### Table of band gap and electron affinity for films with (101) faces

The values in this table are calculated band gap and electron affinity for 9 films with (101) faces, obtained with HSE06@PBE as implemented in GPAW 26.7.0. Before these calculations, all structures had been relaxed with r2SCAN.

| crystal | crystal structure | film | band gap (eV) | electron affinity (eV) |
|---|---|---|---|---|
| NaReO4(101) | I4_1/a | 9.8 Å | 5.4 | 2.819 |
| RbInTe2(101) | I4/mcm | 8.5 Å | 2.2 | 2.961 |
| SiGe2(101) | I4_1/amd | 7.7 Å, H-capped | 1.9 | 2.961 |
| Bi2SeO2(101) | I4/mmm | 11.1 Å | 2.1 | 2.995 |
| TlS(101) | I4/mcm | 5.1 Å | 2.2 | 3.276 |
| InTlTe2(101) | I4/mcm | 10.9 Å | 1.4 | 3.808 |
| ZnGa2S4(101) | I-42m | 14.0 Å | 3.1 | 3.990 |
| PtS(101) | P4_2/mmc | 12.1 Å | 1.4 | 4.846 |
| GeO2(101) | rutile | 12.1 Å | 3.6 | 5.014 |

Averaged over the 3 crystals that contain oxygen, the band gap is 3.7 eV. For the rest it is 2.0 eV. The electron affinity and the band gap show no clear relation in this table.